Crystals that contain selenium: volume per atom, formation energy, c-axis lattice thermal conductivity at 300 K and density

Below are 9 crystals that contain selenium, each with its volume per atom, formation energy, c-axis lattice thermal conductivity at 300 K and density as calculated with PET-MAD-S 1.6 in UPET 0.3.1.

| crystal | structure | volume per atom (Å³) | formation energy (eV/atom) | c-axis lattice thermal conductivity at 300 K (W/(m K)) | density (g/cm³) |
|---|---|---|---|---|---|
| MgPbSe2 | R-3m | 24.886 | -1.0438 | 1.7 | 6.50 |
| Zn6SeS5 | P3m1 | 20.095 | -0.9908 | 15.6 | 4.35 |
| Mg4Te3Se | P-4m2 | 31.748 | -1.1680 | 10.2 | 3.65 |
| Zn2SeS | P-4m2 | 21.126 | -0.9382 | 19.1 | 4.75 |
| Zn3Cd3Se2S4 | P3m1 | 23.444 | -0.8518 | 6.0 | 4.84 |
| InCuSe2 | I-42d | 24.589 | -0.5544 | 6.4 | 5.68 |
| Cd4Te3Se | P-4m2 | 33.578 | -0.6188 | 4.0 | 5.63 |
| ZnCdSeS | R3m | 23.988 | -0.8577 | 9.4 | 5.00 |
| GaAgSe2 | I-42d | 24.870 | -0.5446 | 0.9 | 5.60 |

The c-axis lattice thermal conductivity at 300 K ranges from 0.9 W/(m K) for GaAgSe2 up to 19.1 W/(m K) for Zn2SeS. Crystals with a higher c-axis lattice thermal conductivity at 300 K mostly have a lower density. Mg4Te3Se and Zn2SeS are one counterexample. The c-axis lattice thermal conductivity at 300 K of Zn2SeS (19.1 W/(m K)) is higher than that of Mg4Te3Se (10.2 W/(m K)), but the density of Zn2SeS (4.75 g/cm³) is higher than that of Mg4Te3Se (3.65 g/cm³). The same thing happens with InCuSe2 and GaAgSe2. The c-axis lattice thermal conductivity at 300 K of InCuSe2 is higher (6.4 W/(m K) against 0.9 W/(m K)), but its density, 5.68 g/cm³, is higher than that of GaAgSe2, which is 5.60 g/cm³. Split the table: 4 crystals contain sulfur. Their mean c-axis lattice thermal conductivity at 300 K is 12.5 W/(m K), against 4.6 W/(m K) for the rest.